For 6 crystals that contain vanadium, the maximum atomic spin moment, Fermi velocity, density of states near the Fermi level and degree of spin polarisation near the Fermi level were calculated with LDA (VWN) using FLEUR MaX-R8.1, and the results are given below. These calculations start from structures relaxed with another method, PBEsol.

```
crystal               max. spin moment of an atom (μB)  mean Fermi velocity (×10⁵ m/s)  DOS within 0.2 eV of the Fermi level (states/eV per atom)  degree of spin polarisation (%)
V2FeSi (Heusler)                                  1.80                             2.4                                                      1.284                             16.9
V2MnSi (Heusler)                                  0.54                             2.3                                                      1.379                             32.9
HfV (WC type)                                     0.87                             2.3                                                      1.541                             35.0
VRh2Sn (I4/mmm)                                   0.94                             2.1                                                      0.873                             66.7
VAgTe2 (R-3m)                                     1.96                             1.7                                                      0.949                             84.7
VNiSi (half-Heusler)                              0.63                             1.4                                                      1.389                             71.2
```

The degree of spin polarisation near the Fermi level ranges from 16.9 % for V2FeSi to 84.7 % for VAgTe2. Where the Fermi velocity is higher, the degree of spin polarisation near the Fermi level is usually lower. Compare VAgTe2 and VNiSi: the Fermi velocity is 1.7 ×10⁵ m/s for VAgTe2 and 1.4 ×10⁵ m/s for VNiSi, yet the degree of spin polarisation near the Fermi level of VAgTe2, 84.7 %, is higher than that of VNiSi, 71.2 %.